The table covers 13 zinc-doped crystals. For each one it lists the distance to the site's neighbours, change in volume per atom and substitution energy, as calculated in the unnamed code with PBEsol.

| crystal | crystal structure | defect | mean distance to neighbours (Å) | change in volume (%) | substitution energy (eV) |
|---|---|---|---|---|---|
| K2Ag2SiGeO6 | C2 | Zn-doped, cell of 36 atoms | 1.860 | -0.854 | -0.53 |
| SrTiO3 | cubic perovskite | Zn-doped, cell of 40 atoms | 2.002 | 0.500 | 8.68 |
| Cd5HgO6 | C2/m | Zn-doped, cell of 36 atoms | 2.214 | -1.254 | -0.19 |
| CdAg2SiS4 | Pmn2_1 | Zn-doped, cell of 32 atoms | 2.354 | -1.700 | -0.20 |
| AlCo | CsCl type | Zn-doped, cell of 32 atoms | 2.458 | -0.026 | 1.05 |
| AlGaIn2SbAs3 | Pm | Zn-doped, cell of 32 atoms | 2.478 | -0.734 | 0.49 |
| InAs | Pa-3 | Zn-doped, cell of 32 atoms | 2.486 | -1.871 | 0.27 |
| VAlFe2 | Heusler | Zn-doped, cell of 32 atoms | 2.492 | 1.202 | 1.40 |
| Al3Co | P4/mmm | Zn-doped, cell of 32 atoms | 2.611 | 1.143 | 1.47 |
| TiNbAl2Ru4 | R-3m | Zn-doped, cell of 32 atoms | 2.648 | -0.043 | 1.75 |
| AlPt2 | Pnma | Zn-doped, cell of 24 atoms | 2.679 | -0.081 | 1.34 |
| Pd | fcc | Zn-doped, cell of 27 atoms | 2.715 | -0.365 | -1.52 |
| TiAl3 | Cu3Au type | Zn-doped, cell of 32 atoms | 2.780 | -0.431 | -0.12 |

A higher substitution energy usually goes with a larger change in volume per atom in this table. This is a tendency, and it has exceptions. A counterexample is Zn-doped InAs, which has a higher substitution energy than Zn-doped Pd (0.27 eV against -1.52 eV) and still a change in volume per atom that is smaller (-1.871 % against -0.365 %). The substitution energy runs from -1.52 eV for Zn-doped Pd up to 8.68 eV for Zn-doped SrTiO3. The defects are neutral, and their energies are for atoms exchanged with the pure elements.